# Computed maximum atomic spin moments in crystals that contain selenium

Here we consider 8 crystals that contain selenium and report their maximum atomic spin moments, which were calculated at the HSE06+D3(BJ) level with VASP. All calculations start from crystal structures that were first relaxed with r2SCAN+D3(BJ). The mean atomic mass is not a result of the calculations but follows directly from the chemical formula.

```
crystal     structure  mean atomic mass (u)  max. spin moment of an atom (μB)
V2WSe4S2         P3m1                    74                             1.238
VSe2              R3m                    70                             1.324
VSe2        CdI2 type                    70                             1.379
VSnSe4           P2/m                    81                             1.393
NbVSe4            R3m                    77                             1.417
V3SnSe8         P-3m1                    75                             1.562
VSn3Se8         P-3m1                    87                             1.853
VPt2Te3Se3       P3m1                   118                             1.989
```

Among these crystals, VPt2Te3Se3 has the largest maximum atomic spin moment, at 1.989 μB, while V2WSe4S2 has the smallest, at 1.238 μB. Crystals with a larger maximum atomic spin moment tend to have a higher mean atomic mass as well. Not every pair follows this pattern. Although V3SnSe8 has a larger maximum atomic spin moment than VSnSe4, 1.562 μB versus 1.393 μB, its mean atomic mass of 75 u is lower than that of VSnSe4, which is 81 u.